Mean nearest-neighbour distance and band gap computed for sheets that contain fluorine

What follows is a table of mean nearest-neighbour distance and band gap for 12 sheets that contain fluorine, computed with PBE+D3(BJ) in GPAW 26.7.0.

| crystal | form | mean nearest-neighbour distance (Å) | band gap (eV) |
|---|---|---|---|
| SrSbSe2F | 2 layers | 2.592 | 0.0 |
| CdF2 | turned 180°, F over Cd | 2.272 | 3.3 |
| ZrPtP2F2 | single layer | 2.147 | 0.0 |
| K2Pb3C3O9F2 | single layer | 1.708 | 3.2 |
| MoAsF | single layer | 2.314 | 1.1 |
| ZrPbS2F2 | single layer | 2.423 | 2.0 |
| AlOF | 3 layers | 1.858 | 5.6 |
| SrIF | single layer | 2.814 | 4.6 |
| CaClF | single layer | 2.510 | 3.4 |
| BaSnF4 | single layer | 2.344 | 4.1 |
| AgF2 | 2 layers | 2.092 | 0.0 |
| VOF | single layer | 1.968 | 0.0 |

There is no clear pattern linking the mean nearest-neighbour distance to the band gap in these data. Although MoAsF and BaSnF4 hardly differ in mean nearest-neighbour distance (2.314 Å, 2.344 Å), they differ clearly in band gap (1.1 eV, 4.1 eV).